Below, the table shows the longitudinal speed of sound, elastic constant C13 and formation energy of 10 crystals that contain calcium, as we calculate them with SevenNet-0 in SevenNet.

| crystal | longitudinal speed of sound (km/s) | C13 (GPa) | formation energy (eV/atom) |
|---|---|---|---|
| Ca4OF6 (P4_2/nmc) | 6.45 | 49 | -3.7241 |
| Ba2CaHf3O9 (P-3m1) | 6.11 | 107 | -3.3730 |
| SrCaHf2O6 (P4/mmm) | 6.46 | 80 | -3.3413 |
| Ca4HfO6 (R-3c) | 5.39 | 47 | -3.0780 |
| CaLi2MgP2O8 (P-3) | 6.82 | 52 | -2.6376 |
| Ca2SbF (P4/mmm) | 4.39 | 25 | -2.0514 |
| CaAlAsO (P6_3mc) | 5.27 | 33 | -1.8123 |
| Ca2IrSnO6 (P4/mmm) | 6.00 | 88 | -1.7664 |
| CaCu2Se2 (P-3m1) | 3.79 | 43 | -0.8412 |
| CaAgP (P-62m) | 4.50 | 49 | -0.7563 |

At 6.82 km/s, the longitudinal speed of sound of CaLi2MgP2O8 is the highest longitudinal speed of sound in the table. The lowest longitudinal speed of sound belongs to CaCu2Se2, with 3.79 km/s. The elastic constant C13 and the longitudinal speed of sound mostly rise together: a higher elastic constant C13 usually comes with a higher longitudinal speed of sound. Compared with CaLi2MgP2O8, Ba2CaHf3O9 goes against the trend. It has a higher elastic constant C13, 107 GPa instead of 52 GPa, and still its longitudinal speed of sound of 6.11 km/s is lower than the 6.82 km/s of CaLi2MgP2O8. Ca2IrSnO6 and Ca4OF6 also break the trend. The elastic constant C13 of Ca2IrSnO6 is higher (88 GPa versus 49 GPa), yet Ca2IrSnO6 has a lower longitudinal speed of sound, 6.00 km/s against 6.45 km/s. For the longitudinal speed of sound, we find a mean of 6.07 km/s among the 7 crystals that contain oxygen and a mean of 4.23 km/s among the others.